## Calculated volume per atom and bulk modulus of crystals of three elements

I calculated the volume per atom and bulk modulus of 14 crystals of three elements with PET-OMAD-S, using UPET, and the values are collected below.

```json
[
  {"crystal": "YTi3N4", "structure": "Pm-3m", "volume per atom (Å³)": 10.56, "bulk modulus (GPa)": 245.94},
  {"crystal": "TaNbC2", "structure": "C2", "volume per atom (Å³)": 10.99, "bulk modulus (GPa)": 290.67},
  {"crystal": "TiV2N", "structure": "P4/nmm", "volume per atom (Å³)": 11.36, "bulk modulus (GPa)": 197.62},
  {"crystal": "NbInO4", "structure": "P2/c", "volume per atom (Å³)": 12.07, "bulk modulus (GPa)": 168.37},
  {"crystal": "Li6AsP", "structure": "P4/mmm", "volume per atom (Å³)": 14.33, "bulk modulus (GPa)": 36.04},
  {"crystal": "WMo2O9", "structure": "Cmmm", "volume per atom (Å³)": 14.96, "bulk modulus (GPa)": 169.23},
  {"crystal": "Li2InAg", "structure": "Heusler", "volume per atom (Å³)": 16.34, "bulk modulus (GPa)": 41.71},
  {"crystal": "YRu2Ge2", "structure": "I4/mmm", "volume per atom (Å³)": 17.28, "bulk modulus (GPa)": 135.82},
  {"crystal": "Sc4AsP3", "structure": "Pm-3m", "volume per atom (Å³)": 18.51, "bulk modulus (GPa)": 84.49},
  {"crystal": "Mg4SiGe", "structure": "P4/mmm", "volume per atom (Å³)": 21.24, "bulk modulus (GPa)": 50.80},
  {"crystal": "Zn3CdSe4", "structure": "Cm", "volume per atom (Å³)": 23.76, "bulk modulus (GPa)": 58.48},
  {"crystal": "Al2SbP", "structure": "R3m", "volume per atom (Å³)": 24.47, "bulk modulus (GPa)": 63.58},
  {"crystal": "AlIn2Sb3", "structure": "I-4m2", "volume per atom (Å³)": 32.62, "bulk modulus (GPa)": 45.77},
  {"crystal": "KHgBr3", "structure": "cubic perovskite", "volume per atom (Å³)": 33.19, "bulk modulus (GPa)": 27.07}
]
```

As a tendency, the crystals whose bulk modulus is higher have a smaller volume per atom. Al2SbP and Li6AsP go against this. Al2SbP has the higher bulk modulus of the two (63.58 GPa against 36.04 GPa), but its volume per atom of 24.47 Å³ is larger than the 14.33 Å³ of Li6AsP. I also see the tendency broken for Zn3CdSe4 against Li2InAg. With 58.48 GPa, Zn3CdSe4 has a higher bulk modulus than Li2InAg (41.71 GPa), while its volume per atom (23.76 Å³) is larger than that of Li2InAg (16.34 Å³). KHgBr3 has the largest volume per atom in the table (33.19 Å³), and YTi3N4 has the smallest volume per atom (10.56 Å³).